Calculations with PBE+D3(BJ) in SIESTA yielded the ionisation energy, mean nearest-neighbour distance and surface energy of 6 films that contain antimony, which are listed below.

```
crystal,crystal structure,film,ionisation energy (eV),mean nearest-neighbour distance (Å),surface energy (J/m²)
AlGaSbAs(11-20),P3m1,8.4 Å,4.92,2.52,0.65
Ba2LaSbO6(010),C2/m,9.1 Å,4.77,2.19,1.52
MgSiSb2(010),Pna2_1,13.5 Å,4.74,2.63,0.56
GaInSb2(11-20),P3m1,8.9 Å,4.61,2.72,0.52
AlInBiSb(11-20),R3m,9.2 Å,4.29,2.75,0.56
Ba2AgSb(110),Heusler,5.9 Å,2.06,3.44,0.72
```

The ionisation energy is highest for AlGaSbAs(11-20) (4.92 eV) and lowest for Ba2AgSb(110) (2.06 eV). Crystals with a higher ionisation energy tend to have a smaller mean nearest-neighbour distance. One departure from the trend involves AlGaSbAs(11-20) and Ba2LaSbO6(010): AlGaSbAs(11-20) has the higher ionisation energy of the two (4.92 eV versus 4.77 eV) but the larger mean nearest-neighbour distance (2.52 Å versus 2.19 Å).